Below are calculated values of the density of states near the Fermi level and work function for 16 films with (0001) faces. The method is PBE, and the program is SIESTA. The geometry of each crystal was relaxed beforehand, using PBEsol.

```json
[
  {"crystal": "Co2Pd(0001)", "crystal structure": "–", "film": "12 Å, Pd at the surface", "DOS within 0.2 eV of the Fermi level (states/eV per atom)": 0.869, "work function (eV)": 5.0},
  {"crystal": "Co(0001)", "crystal structure": "–", "film": "12 Å, Co at the surface", "DOS within 0.2 eV of the Fermi level (states/eV per atom)": 0.822, "work function (eV)": 4.7},
  {"crystal": "Co3W(0001)", "crystal structure": "P6_3/mmc", "film": "4.0 Å", "DOS within 0.2 eV of the Fermi level (states/eV per atom)": 1.109, "work function (eV)": 4.7},
  {"crystal": "InCu3O2(0001)", "crystal structure": "R-3m", "film": "9.8 Å", "DOS within 0.2 eV of the Fermi level (states/eV per atom)": 0.050, "work function (eV)": 4.6},
  {"crystal": "Mo2As2O(0001)", "crystal structure": "R-3m", "film": "12.6 Å", "DOS within 0.2 eV of the Fermi level (states/eV per atom)": 0.832, "work function (eV)": 4.5},
  {"crystal": "Ta5Si4Ge6(0001)", "crystal structure": "–", "film": "11 Å, Si at the surface", "DOS within 0.2 eV of the Fermi level (states/eV per atom)": 0.659, "work function (eV)": 4.2},
  {"crystal": "Mn3Sn(0001)", "crystal structure": "P6_3/mmc", "film": "6.4 Å", "DOS within 0.2 eV of the Fermi level (states/eV per atom)": 1.199, "work function (eV)": 4.2},
  {"crystal": "In3Ni2(0001)", "crystal structure": "P-3m1", "film": "21.1 Å", "DOS within 0.2 eV of the Fermi level (states/eV per atom)": 0.321, "work function (eV)": 4.0},
  {"crystal": "Zr3CN(0001)", "crystal structure": "R-3", "film": "5.3 Å", "DOS within 0.2 eV of the Fermi level (states/eV per atom)": 0.760, "work function (eV)": 4.0},
  {"crystal": "CrSn2(0001)", "crystal structure": "P6_222", "film": "12.4 Å", "DOS within 0.2 eV of the Fermi level (states/eV per atom)": 0.701, "work function (eV)": 3.9},
  {"crystal": "NbSi2(0001)", "crystal structure": "P6_222", "film": "8.8 Å", "DOS within 0.2 eV of the Fermi level (states/eV per atom)": 0.759, "work function (eV)": 3.8},
  {"crystal": "Nb2WMo2(0001)", "crystal structure": "R-3m", "film": "13.8 Å", "DOS within 0.2 eV of the Fermi level (states/eV per atom)": 0.766, "work function (eV)": 3.4},
  {"crystal": "VAlO3(0001)", "crystal structure": "R-3", "film": "9.1 Å", "DOS within 0.2 eV of the Fermi level (states/eV per atom)": 0.734, "work function (eV)": 3.1},
  {"crystal": "Lu(0001)", "crystal structure": "hcp", "film": "16.1 Å", "DOS within 0.2 eV of the Fermi level (states/eV per atom)": 1.894, "work function (eV)": 2.7},
  {"crystal": "V2O3(0001)", "crystal structure": "R-3c", "film": "4.7 Å", "DOS within 0.2 eV of the Fermi level (states/eV per atom)": 0.621, "work function (eV)": 2.7},
  {"crystal": "Y(0001)", "crystal structure": "–", "film": "11 Å, Y at the surface", "DOS within 0.2 eV of the Fermi level (states/eV per atom)": 2.222, "work function (eV)": 2.5}
]
```

The density of states near the Fermi level of Y(0001) is 2.222 states/eV per atom, the highest in the table. The density of states near the Fermi level of InCu3O2(0001) is 0.050 states/eV per atom, the lowest. In this table, the work function and the density of states near the Fermi level show no clear relation.